Crystals that contain hafnium compared by band gap and effective hole mass

Using CP2K and rev-vdW-DF2, the band gap and effective hole mass were calculated for 14 crystals that contain hafnium, as listed in the table below. Each crystal structure had first been relaxed with PBE+D3(BJ), and these calculations build on that. The column for the mean atomic mass is taken from the formula rather than from the calculations.

```json
[
  {"crystal": "Hf4Se7S", "structure": "Cm", "mean atomic mass (u)": 108, "band gap (eV)": 0.3, "hole mass (mₑ)": 0.29},
  {"crystal": "Hf3Se5S", "structure": "Cm", "mean atomic mass (u)": 107, "band gap (eV)": 0.5, "hole mass (mₑ)": 0.32},
  {"crystal": "HfSe2", "structure": "CdI2 type", "mean atomic mass (u)": 112, "band gap (eV)": 0.3, "hole mass (mₑ)": 0.37},
  {"crystal": "HfSn3SeS7", "structure": "P3m1", "mean atomic mass (u)": 70, "band gap (eV)": 0.6, "hole mass (mₑ)": 0.52},
  {"crystal": "ZrHf2Se2S4", "structure": "C2/m", "mean atomic mass (u)": 82, "band gap (eV)": 0.6, "hole mass (mₑ)": 0.54},
  {"crystal": "Hf5Se4S6", "structure": "Cm", "mean atomic mass (u)": 93, "band gap (eV)": 0.6, "hole mass (mₑ)": 0.54},
  {"crystal": "ZrHfSn2S8", "structure": "Pm", "mean atomic mass (u)": 64, "band gap (eV)": 0.8, "hole mass (mₑ)": 0.56},
  {"crystal": "Hf2TiS6", "structure": "C2/m", "mean atomic mass (u)": 66, "band gap (eV)": 0.3, "hole mass (mₑ)": 0.57},
  {"crystal": "ZrHfSeS3", "structure": "Pm", "mean atomic mass (u)": 74, "band gap (eV)": 0.6, "hole mass (mₑ)": 0.60},
  {"crystal": "Zr3Hf4TiS16", "structure": "P-3m1", "mean atomic mass (u)": 65, "band gap (eV)": 0.4, "hole mass (mₑ)": 0.60},
  {"crystal": "HfPt2SnS8", "structure": "C2/m", "mean atomic mass (u)": 79, "band gap (eV)": 0.5, "hole mass (mₑ)": 0.61},
  {"crystal": "ZrHfSnS6", "structure": "P3m1", "mean atomic mass (u)": 65, "band gap (eV)": 0.8, "hole mass (mₑ)": 0.67},
  {"crystal": "ZrHfN2Cl2", "structure": "C2/m", "mean atomic mass (u)": 61, "band gap (eV)": 1.9, "hole mass (mₑ)": 0.95},
  {"crystal": "ZrHfSi2O8", "structure": "Amm2", "mean atomic mass (u)": 38, "band gap (eV)": 2.8, "hole mass (mₑ)": 1.40}
]
```

In general, where the mean atomic mass is higher, the effective hole mass is smaller, with some exceptions. HfPt2SnS8 does not fit this tendency. Its mean atomic mass is higher than that of ZrHfSn2S8 (79 u against 64 u), yet its effective hole mass is larger (0.61 mₑ against 0.56 mₑ). Of all the crystals listed, ZrHfSi2O8 comes out with the largest effective hole mass (1.40 mₑ), while Hf4Se7S has the smallest (0.29 mₑ).